We ran PBEsol calculations in the unnamed code on 10 oxygen vacancies in crystals that contain oxygen, and the table shows the resulting maximum shift of a host atom and maximum gap near the Fermi level.

```
crystal     crystal structure                                                                                        defect  max. shift of a host atom (Å)  max. gap near the Fermi level (eV)
Si2GeSnO8                  C2                                                     O vacancy (site 3 of 4), cell of 23 atoms                          0.483                                3.67
ZnO                  P4_2/mnm                            O vacancy, +3% biaxial strain in the (001) plane, cell of 31 atoms                          0.233                                1.56
Ba2SiO4                  Pnma                                                     O vacancy (site 1 of 3), cell of 27 atoms                          0.155                                2.25
HfVO4                    P2_1                                                     O vacancy (site 4 of 4), cell of 23 atoms                          0.235                                1.66
PdN2O6                      –                                              O vacancy (site 1 of 3), sheet, cell of 35 atoms                          0.161                                1.76
Mg2Zn3CdO6               P3m1                                                     O vacancy (site 2 of 6), cell of 47 atoms                          0.201                                0.77
YNbO4                    P2/c                                                     O vacancy (4-fold site), cell of 23 atoms                          0.096                                2.25
Mg2ZnCdO4                  Pm  O vacancy (next to 3 Mg and 1 Zn), +0.8% biaxial strain in the (001) plane, cell of 31 atoms                          0.201                                1.38
MgCr2O4              I4_1/amd                                                                   O vacancy, cell of 27 atoms                          0.132                                0.83
GeSnO4                   P2/c                                           O vacancy (next to 2 Ge and 1 Sn), cell of 23 atoms                          0.522                                1.46
```

We could not find any clear connection between the maximum gap near the Fermi level and the maximum shift of a host atom in these crystals. Looking at the maximum gap near the Fermi level, the values span from 0.77 eV for the O vacancy in Mg2Zn3CdO6 to 3.67 eV for the O vacancy in Si2GeSnO8. The 3 crystals that contain magnesium have a mean maximum gap near the Fermi level of 0.99 eV, while the others average 2.09 eV.